# Table of band gap and ionisation energy for a set of films that contain aluminium

Calculations with SCAN in VASP 6.6.1 have now been completed for 15 films that contain aluminium, and the table presents the resulting band gap and ionisation energy. All calculations start from structures that had previously been relaxed with r2SCAN.

```
crystal           crystal structure    film  band gap (eV)  ionisation energy (eV)
Al2Ge2O7(001)                  C2/c  13.7 Å          4.006                    8.23
Al2SiGeO7(010)                   Cm  11.8 Å          3.564                    7.40
Al2O3(11-20)                    R3m   4.5 Å          3.528                    6.67
Al2BAsP2(100)                  Imm2   3.7 Å          2.140                    5.98
AlP(110)                zinc blende  17.4 Å          1.516                    5.97
Al4GaAsP4(11-20)                R3m   5.8 Å          0.661                    5.72
AlIn2AsP2(010)                   Cm   4.1 Å          2.148                    5.72
Al3Ga2As5(11-20)                R3m   4.0 Å          2.046                    5.71
GaAlAs2(100)                 Pmn2_1   4.0 Å          2.011                    5.67
InAlN2(010)                      Cm   8.3 Å          1.339                    5.48
Al6SbAs3P2(010)                  Cm  12.1 Å          1.701                    5.47
AlIn2SbAs2(100)                Imm2   4.4 Å          1.552                    5.29
Al4Sb3As(11-20)                 R3m  10.7 Å          0.784                    5.14
AlSb(110)               zinc blende  13.2 Å          0.891                    5.04
Al3Ga2Sb5(100)                 Imm2   6.5 Å          0.181                    4.97
```

Among all entries, the ionisation energy is highest for Al2Ge2O7(001), with 8.23 eV, and lowest for Al3Ga2Sb5(100), with 4.97 eV. On the whole, band gap and ionisation energy move in the same direction across the table, although individual crystals depart from this. The comparison of AlIn2SbAs2(100) with Al4GaAsP4(11-20) runs against this tendency. Although the band gap of AlIn2SbAs2(100) is larger, at 1.552 eV compared with 0.661 eV, its ionisation energy of 5.29 eV is lower than the 5.72 eV of Al4GaAsP4(11-20). The 3 crystals that contain oxygen have a mean ionisation energy of 7.43 eV, compared with 5.51 eV for the others.